**Formation energy and maximum atomic spin moment of crystals of space group R-3m**

This table records the formation energy and maximum atomic spin moment obtained for 12 crystals of space group R-3m. All values were calculated with PBE+U in VASP 6.6.1.

```json
[
  {"crystal": "MnFe3Cu4O8", "formation energy (eV/atom)": -1.370, "max. spin moment of an atom (μB)": 4.3},
  {"crystal": "BaSr4Mn5O15", "formation energy (eV/atom)": -2.433, "max. spin moment of an atom (μB)": 3.3},
  {"crystal": "Y3Mn4BiO14", "formation energy (eV/atom)": -2.613, "max. spin moment of an atom (μB)": 3.2},
  {"crystal": "Cs2CoAgF6", "formation energy (eV/atom)": -2.410, "max. spin moment of an atom (μB)": 3.2},
  {"crystal": "Ba4ZrMn3O12", "formation energy (eV/atom)": -2.834, "max. spin moment of an atom (μB)": 3.0},
  {"crystal": "LiCr3Ag4O8", "formation energy (eV/atom)": -1.370, "max. spin moment of an atom (μB)": 3.0},
  {"crystal": "CrAg5F8", "formation energy (eV/atom)": -1.721, "max. spin moment of an atom (μB)": 2.9},
  {"crystal": "Ba4CrMo2O12", "formation energy (eV/atom)": -2.691, "max. spin moment of an atom (μB)": 2.1},
  {"crystal": "VTl3F6", "formation energy (eV/atom)": -2.541, "max. spin moment of an atom (μB)": 1.9},
  {"crystal": "NiAg5F8", "formation energy (eV/atom)": -1.475, "max. spin moment of an atom (μB)": 1.8},
  {"crystal": "Rb2VTe3O12", "formation energy (eV/atom)": -1.832, "max. spin moment of an atom (μB)": 1.0},
  {"crystal": "KLi6VO6", "formation energy (eV/atom)": -2.210, "max. spin moment of an atom (μB)": 0.0}
]
```

In these results, formation energy and maximum atomic spin moment did not appear to be related in any clear way. The mean maximum atomic spin moment was 1.0 μB for the 3 crystals that contain vanadium, and 3.0 μB for the rest.